The workflow computed density and volume per atom for 7 crystals that contain copper. It used PBE as the method and CP2K as the program. The results are collected in the following table.

| crystal | density (g/cm³) | volume per atom (Å³) |
|---|---|---|
| ZrZnCu2Se4 (I-42m) | 5.2 | 24.00 |
| GaInCu2Se4 (I-42m) | 5.4 | 24.24 |
| Cu2Se3S (Pm) | 5.6 | 19.42 |
| Y2ZnCu (Heusler) | 5.7 | 22.19 |
| CsCu4Se3 (P4/mmm) | 5.9 | 22.12 |
| MnAlCoCu (P4mm) | 6.7 | 12.59 |
| Ga2CoCu (Pmn2_1) | 8.1 | 13.37 |

Sorting by volume per atom gives a rough picture of the density. Crystals with a larger volume per atom mostly have a lower density. Compare GaInCu2Se4 with ZrZnCu2Se4. The volume per atom is 24.24 Å³ for GaInCu2Se4 and 24.00 Å³ for ZrZnCu2Se4, so it is larger for GaInCu2Se4. The density is 5.4 g/cm³ for GaInCu2Se4 and 5.2 g/cm³ for ZrZnCu2Se4, which is higher for GaInCu2Se4. The mean atomic mass of GaInCu2Se4 is 78.44 u. For ZrZnCu2Se4 it is 74.95 u. This difference makes GaInCu2Se4 the denser crystal, even though its volume per atom is larger. The density ranges from 5.2 g/cm³ for ZrZnCu2Se4 to 8.1 g/cm³ for Ga2CoCu.